The table lists the band gaps of 6 crystals of space group Imm2 that contain tin, calculated with LDA in FLEUR MaX-R8.1. The crystal structures were relaxed beforehand with PBE. Mean atomic mass: from the formula, not computed.

```json
[
  {"crystal": "SnPb4Te4Se", "mean atomic mass (u)": 153.7, "band gap (eV)": 0.374},
  {"crystal": "In2Ag2Au3Sn2", "mean atomic mass (u)": 141.5, "band gap (eV)": 0.000},
  {"crystal": "SnPb4Te2SeS2", "mean atomic mass (u)": 134.6, "band gap (eV)": 0.000},
  {"crystal": "Cs2SnI4Br2", "mean atomic mass (u)": 116.9, "band gap (eV)": 0.345},
  {"crystal": "SiSn", "mean atomic mass (u)": 73.4, "band gap (eV)": 0.000},
  {"crystal": "Si2Sn", "mean atomic mass (u)": 58.3, "band gap (eV)": 0.194}
]
```

No trend links the band gap to the mean atomic mass among the listed crystals.